The table lists the band gaps of 14 crystals of three elements, calculated with evGW0@r2SCAN in VASP 6.6.1. Structures: relaxed with HSE06+D3 before these calculations. Mean atomic mass: from the formula, not computed.

| crystal | structure | band gap (eV) | mean atomic mass (u) |
|---|---|---|---|
| NbAlF8 | Amm2 | 10.471 | 27 |
| NbGaF8 | Cmmm | 8.483 | 31 |
| NbInF8 | Amm2 | 8.091 | 36 |
| FeC5O5 | C2/c | 6.783 | 18 |
| MoH3F3 | R3m | 5.299 | 22 |
| La2Te2S | R-3m | 2.198 | 113 |
| AlIn2Se3 | P1 | 2.196 | 82 |
| Zr2SeS3 | P-3m1 | 1.669 | 60 |
| ZrSeS | P2/m | 1.331 | 67 |
| Zr2Se3S | P-3m1 | 1.250 | 75 |
| In2TeSe | P-3m1 | 1.159 | 109 |
| InSiTe3 | P-31m | 1.117 | 105 |
| In2TeSe | P-6m2 | 0.935 | 109 |
| Bi2Te2S | R-3m | 0.725 | 141 |

Bi2Te2S sits at the bottom in band gap with 0.725 eV. NbAlF8 sits at the top with 10.471 eV. In most cases, the mean atomic mass is lower where the band gap is larger. La2Te2S has a larger band gap than Zr2Se3S (2.198 eV against 1.250 eV). Its mean atomic mass is nevertheless higher: 113 u against 75 u. NbAlF8 compared with FeC5O5 is an exception too. Although the band gap of NbAlF8 is larger (10.471 eV against 6.783 eV), its mean atomic mass is higher: 27 u against 18 u. The mean band gap is 9.015 eV among the 3 crystals that contain niobium and 2.242 eV among the others.